## Computed outward shift of the neighbours and maximum shift of a host atom of aluminium vacancies

For 16 aluminium vacancies, the outward shift of the neighbours and maximum shift of a host atom were computed at the r2SCAN level with the unnamed code. The values are given in the table.

| crystal | crystal structure | defect | mean outward shift of neighbours (Å) | max. shift of a host atom (Å) |
|---|---|---|---|---|
| Al3In3Sb2AsP3 | Pmm2 | Al vacancy (next to 3 P and 1 Sb), cell of 47 atoms | -0.50 | 2.195 |
| Al2S3 | Cc | Al vacancy (site 2 of 2), cell of 29 atoms | -0.29 | 1.039 |
| AlGaInN3 | Cm | Al vacancy (site 1 of 2), cell of 23 atoms | 0.29 | 0.378 |
| AlGaIn2N4 | P3m1 | Al vacancy, cell of 31 atoms | 0.33 | 0.337 |
| LiAlO2 | P4_12_12 | Al vacancy, cell of 31 atoms | 0.16 | 0.283 |
| AlMoB | Cmcm | Al vacancy, cell of 29 atoms | -0.07 | 0.227 |
| TiAl6Mo | C2/m | Al vacancy (next to 8 Al, 1 Mo and 3 Ti), cell of 23 atoms | -0.04 | 0.160 |
| Al2O3 | R-3 | Al vacancy (site 1 of 3), cell of 69 atoms | 0.15 | 0.151 |
| Al10WMo | P312 | Al vacancy (site 5 of 5), cell of 35 atoms | -0.02 | 0.139 |
| ThAl8Pd4 | I4/mmm | Al vacancy (10-fold site), cell of 25 atoms | -0.04 | 0.125 |
| AlAs | wurtzite | Al vacancy, cell of 71 atoms | -0.05 | 0.088 |
| V2AlC | P6_3/mmc | Al vacancy, cell of 31 atoms | -0.01 | 0.069 |
| Zr5Al2C3 | R-3m | Al vacancy, cell of 29 atoms | 0.00 | 0.060 |
| AlIr | P3m1 | Al vacancy (site 3 of 4), −3% biaxial strain in the (0001) plane, cell of 31 atoms | 0.00 | 0.052 |
| Al4CuPt | R-3m | Al vacancy (4-fold site), cell of 23 atoms | 0.04 | 0.050 |
| Ti5AlSb2 | I4/mcm | Al vacancy, cell of 31 atoms | -0.02 | 0.044 |

The outward shift of the neighbours ranged from -0.50 Å for the Al vacancy in Al3In3Sb2AsP3 to 0.33 Å for the Al vacancy in AlGaIn2N4. We found no systematic connection between the outward shift of the neighbours and the maximum shift of a host atom here.